Shown below are 7 crystals that contain zirconium with their elastic constant C13 and minimum optical phonon frequency. All values were calculated with MACE-MPA-0 using MACE.

```
crystal      structure  C13 (GPa)  min. optical phonon at Γ (cm⁻¹)
ZrHgS3            R-3c         55                              -37
Zr2CrN        P6_3/mmc         20                               40
Zr4NiPt3Ge4        R3m        116                               50
Zr2Hf2N3           R3m        137                               72
Zr2HfTiN4         P4mm        149                               95
ZrHfSnO6          P3m1        208                               96
Zr3NbC2N2         R-3m        192                              111
```

There is a tendency for a higher elastic constant C13 to go with a higher minimum optical phonon frequency. ZrHgS3 and Zr2CrN go against this tendency. The elastic constant C13 of ZrHgS3 is higher (55 GPa against 20 GPa), while its minimum optical phonon frequency is lower: -37 cm⁻¹ against 40 cm⁻¹. Imaginary phonon frequencies appear in the table as negative values. Wherever they occur, the structure in its present form is not stable.